### Point defects in crystals that contain oxygen: maximum gap near the Fermi level and distance to the site's neighbours

The following table gives maximum gap near the Fermi level and distance to the site's neighbours for 7 point defects in crystals that contain oxygen. These are calculated values, obtained with the unnamed code at the rVV10 level.

| crystal | crystal structure | defect | max. gap near the Fermi level (eV) | mean distance to neighbours (Å) |
|---|---|---|---|---|
| CrO3 | Ama2 | 4.17% N | 1.00 | 1.627 |
| CuSiO3 | Pmma | 25% Al | 1.62 | 1.771 |
| PbO | Pbcm | Al-doped, cell of 32 atoms | 1.74 | 1.817 |
| SnPb3O4 | I4mm | Cu-doped, cell of 32 atoms | 0.73 | 1.973 |
| NiO2 | CdI2 type | Pd-doped, cell of 54 atoms | 0.69 | 2.007 |
| MoO3 | Pnma | 25% Zr | 0.68 | 2.041 |
| HgO | Pnma | 6.25% Bi | 0.63 | 2.329 |

The maximum gap near the Fermi level ranges from 0.63 eV for HgO with 6.25% Bi to 1.74 eV for Al-doped PbO. Broadly, maximum gap near the Fermi level and distance to the site's neighbours move in opposite directions: where the maximum gap near the Fermi level is larger, the distance to the site's neighbours is usually smaller. This does not hold for every pair. Al-doped PbO has the larger maximum gap near the Fermi level (1.74 eV against 1.00 eV for CrO3 with 4.17% N), yet its distance to the site's neighbours is larger: 1.817 Å against 1.627 Å.